## Films that contain aluminium: surface energy, mean nearest-neighbour distance and work function

Listed below are the surface energy, mean nearest-neighbour distance and work function of 7 films that contain aluminium, as calculated in SIESTA with AM05.

```
crystal        crystal structure    film  surface energy (J/m²)  mean nearest-neighbour distance (Å)  work function (eV)
ZnAl4Cu(100)                I422   6.2 Å                    1.3                                2.511                 4.1
Al3Ni2(0001)                R-3m   9.9 Å                    1.3                                2.490                 4.1
Al2CuAg2(001)               Immm  20.4 Å                    1.5                                2.661                 3.9
Y2AlNi2(100)                Immm   4.1 Å                    1.6                                2.491                 2.9
Zr3Al(0001)             P6_3/mmc   5.0 Å                    1.9                                2.906                 3.6
AlCoRh(11-20)               P3m1   4.0 Å                    2.4                                2.430                 4.0
AlRu(110)              CsCl type   4.2 Å                    2.8                                2.563                 4.6
```

No clear connection between the surface energy and the mean nearest-neighbour distance can be discerned in these data.